### Values of minimum optical phonon frequency, maximum zone-centre phonon frequency without LO shift and volume per atom in crystals of space group P3m1 that contain oxygen

What follows is a table of minimum optical phonon frequency, maximum zone-centre phonon frequency without LO shift and volume per atom for 12 crystals of space group P3m1 that contain oxygen, computed with MACE-MPA-0 in MACE.

| crystal | min. optical phonon at Γ (cm⁻¹) | max. phonon at Γ, no LO shift (cm⁻¹) | volume per atom (Å³) |
|---|---|---|---|
| Si2GePbO8 | -202.2 | 1095.51 | 21.311 |
| MgCd3O4 | 39.4 | 535.56 | 15.837 |
| BaSrVSnO6 | -123.4 | 632.89 | 15.621 |
| LaYO3 | 106.8 | 456.96 | 15.284 |
| ZnCd2CuO4 | 33.6 | 493.89 | 14.395 |
| MgCd2CuO4 | 34.9 | 532.02 | 14.383 |
| La2YAlO6 | -186.2 | 691.55 | 14.197 |
| LaY2GaO6 | -84.9 | 560.34 | 13.655 |
| ZrNbGeO6 | -25.1 | 678.38 | 11.712 |
| ZrNbSnO6 | 74.3 | 608.79 | 11.630 |
| LaScAl2O6 | -107.0 | 697.13 | 11.310 |
| ZrNbSiO6 | -314.4 | 777.53 | 10.065 |

On the whole, the minimum optical phonon frequency goes down as the maximum zone-centre phonon frequency without LO shift goes up: where the maximum zone-centre phonon frequency without LO shift is higher, the minimum optical phonon frequency is mostly lower. An example that does not fit is ZrNbSnO6, whose maximum zone-centre phonon frequency without LO shift of 608.79 cm⁻¹ is higher than the 493.89 cm⁻¹ of ZnCd2CuO4, while its minimum optical phonon frequency, at 74.3 cm⁻¹, is higher than the 33.6 cm⁻¹ of ZnCd2CuO4. Take ZrNbSiO6 777.53 cm⁻¹, ZrNbGeO6 678.38 cm⁻¹, ZrNbSnO6 608.79 cm⁻¹. Only one element is replaced each time, by the next one down the same group, and the maximum zone-centre phonon frequency without LO shift goes down at each step. When you read the phonon frequencies below, look out for negative values. They stand for imaginary frequencies, and they tell us that the structure is not stable as it is.